## Density and volume per atom of crystals that contain indium

We calculated the density and volume per atom of 12 crystals that contain indium with PET-MAD-S 1.6, using UPET. The results are listed below. The mean atomic mass is not a calculated result. It follows directly from the formula.

\begin{tabular}{lrrrr}
\hline
crystal & structure & density (g/cm³) & mean atomic mass (u) & volume per atom (Å³) \\
\hline
TiIn & R-3m & 6.9 & 81.34 & 19.7 \\
GaIn2Te3 & Immm & 6.6 & 113.69 & 28.7 \\
GaIn2SbP2 & I4mm & 6.0 & 80.51 & 22.2 \\
GaIn3Te2Se2 & C2 & 5.6 & 103.42 & 30.4 \\
GaIn3Sb4 & Cm & 5.6 & 112.65 & 33.4 \\
Ga2In3Sb4As & Cm & 5.6 & 104.59 & 31.1 \\
Ga2In2Sb3As & Pmm2 & 5.6 & 101.16 & 30.2 \\
Ga2In2Sb3P & Fmm2 & 5.4 & 95.67 & 29.4 \\
Al2GaInO6 & Cm & 5.4 & 33.45 & 10.3 \\
VInO4 & C2/m & 4.6 & 38.29 & 13.8 \\
AlInSbP & R3m & 4.5 & 73.63 & 27.5 \\
AlIn2P3 & Imm2 & 4.1 & 58.26 & 23.8 \\
\hline
\end{tabular}

There is a tendency for the mean atomic mass to be higher when the volume per atom is larger. The tendency does not hold for GaIn3Te2Se2 and GaIn2Te3. Although GaIn3Te2Se2 has a larger volume per atom (30.4 Å³ against 28.7 Å³), its mean atomic mass of 103.42 u is lower than the 113.69 u of GaIn2Te3. The volume per atom ranges from 10.3 Å³ for Al2GaInO6 to 33.4 Å³ for GaIn3Sb4. Averaged over the 6 crystals that contain antimony, the volume per atom is 29.0 Å³. For the rest it is 21.1 Å³.